Defect formation energy and density of states near the Fermi level across a set of point defects in crystals that contain arsenic

The table below lists the defect formation energy and density of states near the Fermi level of 10 point defects in crystals that contain arsenic. All values were calculated with PBEsol in VASP.

| crystal | crystal structure | defect | defect formation energy (eV) | DOS within 0.4 eV of the Fermi level (states/eV per atom) |
|---|---|---|---|---|
| TiAs | P6_3/mmc | As vacancy (site 1 of 2), cell of 31 atoms | 3.61 | 0.645 |
| BaRh2As2 | I4/mmm | Ba vacancy, cell of 24 atoms | 2.51 | 0.556 |
| NiAsP | Pca2_1 | P vacancy, cell of 23 atoms | 2.16 | 0.291 |
| Na2Zn2SbAs | P4mm | Zn-on-Na antisite (9-fold site), cell of 24 atoms | 1.92 | 0.173 |
| ScAl2As3 | P-6m2 | As vacancy (next to 6 Al), cell of 23 atoms | 1.84 | 0.336 |
| Zn3CrAs2Cl2 | Cmm2 | As vacancy, cell of 31 atoms | 1.60 | 0.219 |
| InBAsP | P3m1 | As-on-P antisite, cell of 36 atoms | 0.55 | 0.112 |
| LiMnAs | P4/nmm | Li-on-Mn antisite, cell of 24 atoms | -0.55 | 0.237 |
| InBAs2 | P3m1 | O interstitial, cell of 37 atoms | -1.47 | 0.177 |
| B5As2N3 | R3m | B-on-As antisite (site 2 of 2), cell of 40 atoms | -2.66 | 0.057 |

Of all the crystals in the table, the As vacancy in TiAs has the highest density of states near the Fermi level, at 0.645 states/eV per atom, and the B-on-As antisite in B5As2N3 has the lowest density of states near the Fermi level, at 0.057 states/eV per atom. As a rule, crystals with a higher density of states near the Fermi level also have a higher defect formation energy, though the rule does not hold in every case. One exception is given by the Li-on-Mn antisite in LiMnAs and the Zn-on-Na antisite in Na2Zn2SbAs, with values of density of states near the Fermi level of 0.237 states/eV per atom and 0.173 states/eV per atom and values of defect formation energy of -0.55 eV and 1.92 eV. Here the crystal with the higher density of states near the Fermi level, the Li-on-Mn antisite in LiMnAs, has the lower defect formation energy. For these defects, which are all neutral, the energies are based on exchanging atoms with the pure elements.